The table lists the band gaps of 11 crystals that contain silicon, calculated with PBE+D3(BJ) in the unnamed plane-wave code. Mean atomic masses were determined from the formulae and are not outputs of the calculations.

```
crystal,structure,band gap (eV),mean atomic mass (u)
SiPb,rock salt,0.0,117.64
WSi2,I4/mmm,0.0,80.00
SrCdSiS4,Ama2,2.8,50.91
RbSi2,P4/mmm,0.0,47.21
ZnGaSiH,P3m1,0.0,41.05
ZnSiP2,I-42d,1.3,38.85
SiS2,Ibam,2.6,30.74
ZrSiO4,I4_1/amd,4.7,30.55
SiC,zinc blende,1.4,20.05
SiO2,R-3m,6.2,20.03
SiO2,Fd-3m,5.4,20.03
```

A similar mean atomic mass does not imply a similar band gap: SiC and SiO2 (R-3m), with 20.05 u and 20.03 u, have a band gap of 1.4 eV and 6.2 eV, respectively. The mean atomic mass and the band gap tend to move in opposite directions, a higher mean atomic mass usually being accompanied by a smaller band gap. One departure from this is found for SrCdSiS4 compared with ZnSiP2. The mean atomic mass is higher for SrCdSiS4 (50.91 u against 38.85 u), but the band gap is larger (2.8 eV against 1.3 eV). A mean band gap of 5.4 eV is obtained for the 3 crystals that contain oxygen, compared with 1.0 eV for the rest.